**Elastic constant C12, longitudinal speed of sound, maximum zone-centre phonon frequency without LO shift and basal-plane lattice thermal conductivity at 300 K of crystals of space group R3m**

Calculations with PET-OMat-S in UPET were carried out for 7 crystals of space group R3m, and the resulting elastic constant C12, longitudinal speed of sound, maximum zone-centre phonon frequency without LO shift and basal-plane lattice thermal conductivity at 300 K are collected in the table.

\begin{tabular}{lrrrr}
\hline
crystal & C12 (GPa) & longitudinal speed of sound (km/s) & max. phonon at Γ, no LO shift (cm⁻¹) & basal-plane lattice thermal conductivity at 300 K (W/(m K)) \\
\hline
In4SbAs2P & 29.3 & 3.8 & 288.4 & 8 \\
Ga4SbAs2P & 30.9 & 4.6 & 336.3 & 17 \\
In7As6P & 31.3 & 4.0 & 293.8 & 17 \\
Ga3B2P5 & 51.2 & 7.0 & 747.3 & 30 \\
TiSiC2 & 99.2 & 8.7 & 732.7 & 102 \\
ScAl2GaN4 & 130.9 & 9.1 & 737.8 & 10 \\
ScAl2InN4 & 135.8 & 8.3 & 692.6 & 8 \\
\hline
\end{tabular}

Where a crystal has a higher elastic constant C12 than another, its longitudinal speed of sound is in most cases higher as well. An exception is found for In7As6P and Ga4SbAs2P: In7As6P has the higher elastic constant C12 of the two (31.3 GPa against 30.9 GPa), yet its longitudinal speed of sound is lower (4.0 km/s against 4.6 km/s). In terms of longitudinal speed of sound, ScAl2GaN4 comes out on top with 9.1 km/s, and In4SbAs2P at the bottom with 3.8 km/s.